Results for crystals that contain germanium: basal-plane Drude plasma energy and product of resistivity and mean free path

This table gives the basal-plane Drude plasma energy and product of resistivity and mean free path for 8 crystals that contain germanium. The values come from calculations with PBEsol, done in VASP 6.6.1.

```
crystal  structure  basal-plane Drude plasma energy (eV)  resistivity × mean free path (×10⁻¹⁶ Ω m²)
LaFeGe3       I4mm                                   2.7                                        19.6
MoGe       WC type                                   3.0                                        19.1
SrAlGe       P-6m2                                   4.4                                        18.6
ZrGeSb      P4/nmm                                   5.1                                        18.4
TiGeSb      P4/nmm                                   4.6                                        16.7
TiWGe4      P4/mmm                                   4.9                                        14.8
WMoGe         P3m1                                   4.3                                        12.5
CuAuGe2      P-3m1                                   8.2                                         9.0
```

The basal-plane Drude plasma energy is highest for CuAuGe2, with 8.2 eV. It is lowest for LaFeGe3, with 2.7 eV. The product of resistivity and mean free path and the basal-plane Drude plasma energy tend to move in opposite directions. Where the product of resistivity and mean free path is larger, the basal-plane Drude plasma energy is mostly lower. ZrGeSb and WMoGe go against this tendency. The product of resistivity and mean free path of ZrGeSb is larger, 18.4 ×10⁻¹⁶ Ω m² against 12.5 ×10⁻¹⁶ Ω m². Yet its basal-plane Drude plasma energy is higher, 5.1 eV against 4.3 eV.